**Band gaps of crystals that contain lithium**

Calculations with PBE in GPAW 26.7.0 with local orbitals provide the band gaps of 18 crystals that contain lithium, which are given in the table below. The crystal structures had been relaxed with PBEsol before these calculations. Unlike the other columns, the mean atomic mass is not calculated but taken from the formula.

```
crystal          structure  mean atomic mass (u)  band gap (eV)
Li4GeO4                P-1                  18.3          4.119
Li2TaNbO6               R3                  38.4          3.984
NaLiN2O6               R-3                  15.4          2.998
NaLiNb2O6               R3                  31.2          2.976
Li4SnO4                P-1                  23.4          2.651
Li2NbBiO6               R3                  41.2          1.574
LiCuCl2             Pmn2_1                  35.3          1.336
LiBeAs              P4/nmm                  30.3          1.334
LiZnP         half-Heusler                  34.4          1.323
LiBiO3                R-3c                  52.8          0.617
LiCoAs              P4/nmm                  46.9          0.000
Li2VSe2               Fmm2                  44.6          0.000
LiMnAs              P4/nmm                  45.6          0.000
LiCu3           Cu3Au type                  49.4          0.000
Li2Pt               P6/mmm                  69.7          0.000
Li2VSeS               Cmm2                  35.2          0.000
Li8Ga2Au4AsP            Pm                  68.0          0.000
Li2AuP            P6_3/mmc                  60.5          0.000
```

On the whole, the crystals with the higher mean atomic mass are those with the smaller band gap. Not every pair follows this pattern. For Li2TaNbO6 the mean atomic mass is 38.4 u and for LiBeAs it is 30.3 u, so Li2TaNbO6 has the higher mean atomic mass, yet the band gap of Li2TaNbO6, 3.984 eV, is larger than the 1.334 eV of LiBeAs. A mean band gap of 2.703 eV is found for the 7 crystals that contain oxygen, compared with 0.363 eV for the rest.